This exercise uses calculated data for 17 crystals that contain cobalt. The table gives volume per atom, formation energy and density, obtained with PET-OMat-S in UPET.

| crystal | structure | volume per atom (Å³) | formation energy (eV/atom) | density (g/cm³) |
|---|---|---|---|---|
| Al2Co | Fddd | 13.98 | -0.4206 | 4.468 |
| CoNiSi4 | Pmmn | 12.95 | -0.4289 | 4.915 |
| Co3NiSi8 | Cmmm | 12.85 | -0.4435 | 4.955 |
| VCoSi2 | P4/mmm | 11.83 | -0.3412 | 5.829 |
| FeCo8Se4S4 | I4/mmm | 15.11 | -0.3151 | 6.280 |
| ZnAl3Co12 | P4/mmm | 11.44 | -0.1147 | 7.746 |
| TiMnCo4Sn2 | P4/nmm | 13.79 | -0.2495 | 8.671 |
| Fe3Co5 | Amm2 | 10.79 | 0.0473 | 8.890 |
| Mn2Co5Ni | P4/mmm | 10.81 | 0.0464 | 8.896 |
| Fe3CoNiPd | Cm | 12.15 | 0.0025 | 8.917 |
| CoCuAg2 | R3m | 14.73 | 0.2405 | 9.533 |
| In6CoCu2Au3 | P2/m | 21.12 | -0.0526 | 9.604 |
| Cd3CoAgPd3 | P4mm | 17.09 | -0.0304 | 9.999 |
| Fe2Co3Ni2Pt | Pmmm | 11.70 | -0.0890 | 10.663 |
| CoRu5 | P-6m2 | 13.33 | 0.0556 | 11.716 |
| Fe2CoPt | Pmmm | 12.75 | -0.0963 | 11.910 |
| CoPtW2 | Pmm2 | 14.49 | -0.0658 | 17.816 |

A tendency appears when we sort by the density. As the density becomes higher, the formation energy mostly becomes higher. Fe2CoPt and Fe3Co5 run against this tendency. Although Fe2CoPt has the higher density (11.910 g/cm³, compared with 8.890 g/cm³ for Fe3Co5), its formation energy of -0.0963 eV/atom is lower than the 0.0473 eV/atom of Fe3Co5.

We find the same kind of exception for CoPtW2 and CoCuAg2. Here CoPtW2 has the higher density, 17.816 g/cm³ compared with 9.533 g/cm³. Its formation energy should then follow the tendency. Instead, the formation energy of CoPtW2 is lower, at -0.0658 eV/atom compared with 0.2405 eV/atom for CoCuAg2. Split the table into two groups. The 3 crystals that contain platinum have a mean density of 13.463 g/cm³. The others have a mean of 7.887 g/cm³.